**Minimum direct gaps of crystals that contain zirconium**

This table contains calculated values of the minimum direct gaps for 13 crystals that contain zirconium. The calculations were made with HSE06@PBE in GPAW. Prior to these calculations, the structures had been relaxed with r2SCAN. Mean atomic masses are taken from the chemical formula and are not results of the calculations.

| crystal | structure | mean atomic mass (u) | minimum direct gap (eV) |
|---|---|---|---|
| Ba2ZrHfO6 | P4/mmm | 64.0 | 5.23 |
| ZrHfO4 | Pban | 55.6 | 6.34 |
| ZrHfO4 | R-3m | 55.6 | 5.56 |
| ZrHfO4 | P4/nbm | 55.6 | 5.74 |
| Zr2Hf4SiGeO16 | P-4m2 | 52.2 | 5.69 |
| Sr3Zr2HfO9 | P4/mmm | 51.2 | 5.63 |
| Sr3ZrSn2O9 | Cmmm | 49.0 | 4.71 |
| CaZrIn2O6 | R32 | 45.7 | 4.36 |
| SrZrO3 | P4/mbm | 45.4 | 5.38 |
| ZrO2 | Pbca | 41.1 | 5.79 |
| BaZrAl2O6 | I-42m | 37.9 | 4.75 |
| ZrSiGeO6 | P2 | 32.0 | 6.49 |
| ZrSiO4 | P4/nbm | 30.6 | 5.57 |

A minimum direct gap of 6.49 eV is calculated for ZrSiGeO6, the largest value in the table. The smallest, 4.36 eV, belongs to CaZrIn2O6. No clear relation between the mean atomic mass and the minimum direct gap is seen in this table.